The mean nearest-neighbour distance, formation energy and band gap given below for 11 crystals that contain tellurium were obtained from PBE calculations performed with the unnamed plane-wave code. We note that the mean atomic mass follows from the composition and was not computed.

```
crystal,mean atomic mass (u),mean nearest-neighbour distance (Å),formation energy (eV/atom),band gap (eV)
Zn4Te2SeS (Cm),78.5,2.4792,-0.5817,0.9
Sn4Te3S5 (R3m),84.8,2.7056,-0.2422,0.0
Li3TlTe3 (Pm-3m),86.9,3.0126,-0.4956,0.0
Zn3CdTe2Se2 (Fmm2),90.2,2.5749,-0.5504,0.7
NaSc2AgTe4 (P4/mmm),91.4,2.9716,-0.8243,0.0
Zn3Cd2Te3Se2 (R3m),96.2,2.6576,-0.5077,0.2
Zn2Cd2Te3Se (R3m),102.2,2.6814,-0.4909,0.4
LiAuTe (Fddd),110.5,2.6960,-0.5197,1.3
Cd10Te8SeS (Cm),112.8,2.7837,-0.4774,0.3
GaInTe3 (R3c),113.5,2.8008,-0.1616,0.0
CdSn3Te4 (Pm-3m),122.4,3.1672,-0.2871,0.0
```

As a rule, though not in every case, the band gap is smaller for crystals whose mean nearest-neighbour distance is larger. LiAuTe and Zn3CdTe2Se2 provide a counterexample. The mean nearest-neighbour distance of LiAuTe is larger (2.6960 Å against 2.5749 Å), but the band gap of LiAuTe is larger (1.3 eV against 0.7 eV). The mean nearest-neighbour distance ranges from 2.4792 Å for Zn4Te2SeS to 3.1672 Å for CdSn3Te4. A similar mean nearest-neighbour distance does not imply a similar band gap: Sn4Te3S5 and LiAuTe have a mean nearest-neighbour distance of 2.7056 Å and 2.6960 Å respectively, whereas their band gaps are 0.0 eV and 1.3 eV.

It is well established that PBE tends to give band gaps below the measured ones.